## Calculated formation energy, band gap and mean nearest-neighbour distance for crystals that contain sodium

Using the unnamed code and the r2SCAN+rVV10 method, we computed the formation energy, band gap and mean nearest-neighbour distance for 11 crystals that contain sodium, and the table gathers them in one place.

| crystal | structure | formation energy (eV/atom) | band gap (eV) | mean nearest-neighbour distance (Å) |
|---|---|---|---|---|
| Na2TaNbO6 | R-3 | −2.849 | 2.860 | 2.055 |
| Na2Li4MnCl8 | I4/mmm | −2.020 | 3.549 | 2.588 |
| K3NaTe2O8 | P-3m1 | −1.550 | 3.250 | 2.026 |
| Na9Sn4 | Cmcm | −0.245 | 0.000 | 3.104 |
| NaAuSe | P4/nmm | −0.519 | 0.000 | 2.872 |
| NaAgSe | P4/nmm | −0.731 | 0.523 | 2.836 |
| Na9Pb4 | Cmcm | −0.227 | 0.000 | 3.184 |
| Na2WO4 | spinel | −2.356 | 5.714 | 1.949 |
| NaSr2LaTi4O12 | P-42m | −3.452 | 2.295 | 2.072 |
| K3NaSe2O8 | P-3m1 | −1.585 | 4.698 | 1.906 |
| NaMgF3 | Cmcm | −3.521 | 7.939 | 2.036 |

The formation energy ranges from −3.521 eV/atom for NaMgF3 up to −0.227 eV/atom for Na9Pb4. As a rule of thumb, the band gap runs against the formation energy here. A crystal whose formation energy is higher mostly has a band gap that is smaller.

Compare K3NaSe2O8 and NaSr2LaTi4O12: the formation energy is higher for K3NaSe2O8 (−1.585 eV/atom, against −3.452 eV/atom), while the band gap is larger (4.698 eV, against 2.295 eV). A further exception appears with Na2Li4MnCl8 and Na2TaNbO6. The formation energy of Na2Li4MnCl8 is higher, at −2.020 eV/atom compared with −2.849 eV/atom for Na2TaNbO6, but its band gap, 3.549 eV, is larger than that of Na2TaNbO6, which is 2.860 eV.